Maximum gap near the Fermi level and maximum shift of a host atom of point defects in crystals that contain zinc from calculation

The table lists 9 point defects in crystals that contain zinc with their maximum gap near the Fermi level and maximum shift of a host atom, calculated with r2SCAN+D4 in the unnamed code.

```
crystal     crystal structure                                                       defect  max. gap near the Fermi level (eV)  max. shift of a host atom (Å)
Zn3Ga2Se6                  R3                                 Zn vacancy, cell of 43 atoms                               0.927                          1.045
MgZn3O4                  P3m1                            Zn interstitial, cell of 33 atoms                               0.830                          0.809
ZnO               zinc blende                                  O vacancy, cell of 31 atoms                               2.234                          0.215
MgZn3Cd2O6                 Cm                   Cd vacancy (site 1 of 2), cell of 35 atoms                               1.006                          0.156
ZnCd5Se3S3               P3m1                            Li interstitial, cell of 49 atoms                               1.301                          0.141
MgZnSiO4                 Imma                                 Zn vacancy, cell of 27 atoms                               3.488                          0.131
MgZnCdTe3                P3m1  Cd-on-Te antisite (next to 3 Mg and 1 Zn), cell of 24 atoms                               1.014                          0.128
Mg3ZnO4                  Cmmm                                 Zn vacancy, cell of 31 atoms                               4.352                          0.116
Mg3Zn2O5                 R-3m                          Mg-on-Zn antisite, cell of 40 atoms                               3.366                          0.024
```

A larger maximum shift of a host atom tends to go with a smaller maximum gap near the Fermi level in this table. The O vacancy in ZnO and the Cd-on-Te antisite in MgZnCdTe3 go against this tendency: the O vacancy in ZnO has the larger maximum shift of a host atom (0.215 Å against 0.128 Å), yet its maximum gap near the Fermi level, 2.234 eV, is larger than that of the Cd-on-Te antisite in MgZnCdTe3, 1.014 eV. Averaged over the 6 crystals that contain oxygen, the maximum gap near the Fermi level is 2.546 eV. For the remaining crystals the mean is 1.081 eV. The largest maximum gap near the Fermi level belongs to the Zn vacancy in Mg3ZnO4, at 4.352 eV. The smallest belongs to the Zn interstitial in MgZn3O4, at 0.830 eV.